Below are the minimum optical phonon frequency, elastic constant C13, volume per atom and transverse speed of sound for 14 crystals of space group P4/mmm, calculated with PET-OMAD-S as implemented in UPET 0.3.1.

```
crystal	min. optical phonon at Γ (cm⁻¹)	C13 (GPa)	volume per atom (Å³)	transverse speed of sound (km/s)
TaNbN2	-273	178	10.48	3.6
Nb4CN3	-206	141	10.63	4.3
Hf3TiN4	100	88	10.93	3.6
ZrSiN2	-352	102	11.05	3.8
ZrHfN2	172	102	11.57	3.7
Zr2CN	209	95	12.23	4.6
ZrHfC2	163	86	12.49	3.9
NbCu	171	120	14.51	2.4
WMo3	132	186	15.42	2.8
MgHgS2	66	52	19.03	2.3
KZn4As3	36	18	21.11	1.8
Hg2Pt	49	88	21.69	1.4
GeSnTeSe	-117	12	26.46	2.0
LaSc2S4I	19	32	29.95	1.9
```

On the whole, a higher transverse speed of sound goes along with a smaller volume per atom in this set. One pair that goes against the trend is Zr2CN and TaNbN2. The transverse speed of sound is 4.6 km/s for Zr2CN and 3.6 km/s for TaNbN2, while the volume per atom is 12.23 Å³ and 10.48 Å³, so the volume per atom of Zr2CN is larger despite its higher transverse speed of sound. The transverse speed of sound spans from 1.4 km/s for Hg2Pt up to 4.6 km/s for Zr2CN. Splitting the table, the 6 crystals that contain nitrogen come to a mean transverse speed of sound of 3.9 km/s, and the others to 2.3 km/s.

As for the phonon table, the negative frequencies are imaginary ones written with a minus sign. Their presence means this form of the structure is not stable.